# Crystals that contain titanium and their Fermi velocity, density of states near the Fermi level and mean nearest-neighbour distance

The table below lists the Fermi velocity, density of states near the Fermi level and mean nearest-neighbour distance of 10 crystals that contain titanium, as calculated with AM05 in VASP 6.6.1. Of the quantities listed, only the mean atomic mass is obtained from the formula rather than from the calculations.

```
crystal      structure  mean atomic mass (u)  mean Fermi velocity (×10⁵ m/s)  DOS within 0.2 eV of the Fermi level (states/eV per atom)  mean nearest-neighbour distance (Å)
TiTaN2          P4/mmm                  64.2                            8.09                                                       0.44                                2.141
Ti2AsC            R-3m                  45.7                            3.06                                                       0.77                                2.264
TiNiSb    half-Heusler                  76.1                            2.30                                                       1.23                                2.540
TiAlNiRu          P4mm                  58.7                            3.89                                                       0.37                                2.551
TiGe         NiAs type                  60.2                            2.94                                                       0.59                                2.597
TiSi              Cmmm                  38.0                            4.41                                                       0.53                                2.620
TiMo              R-3m                  71.9                            4.26                                                       1.26                                2.660
TiTaMo2           P4mm                 105.2                            4.52                                                       1.01                                2.712
TiTa            P4/mmm                 114.4                            3.55                                                       1.55                                2.754
Ti3Ag           I4/mmm                  62.9                            2.00                                                       1.47                                2.778
```

In general, a larger mean nearest-neighbour distance goes together with a higher density of states near the Fermi level. TiSi and TiNiSb form an exception: with mean nearest-neighbour distance values of 2.620 Å and 2.540 Å, the density of states near the Fermi level of TiSi (0.53 states/eV per atom) is lower than that of TiNiSb (1.23 states/eV per atom). Comparing TiAlNiRu with Ti2AsC yields one more exception: the mean nearest-neighbour distance is larger for TiAlNiRu (2.551 Å) than for Ti2AsC (2.264 Å), but the density of states near the Fermi level of TiAlNiRu (0.37 states/eV per atom) is lower than that of Ti2AsC (0.77 states/eV per atom). Of the crystals listed, Ti3Ag has the largest mean nearest-neighbour distance, 2.778 Å, and TiTaN2 the smallest, 2.141 Å.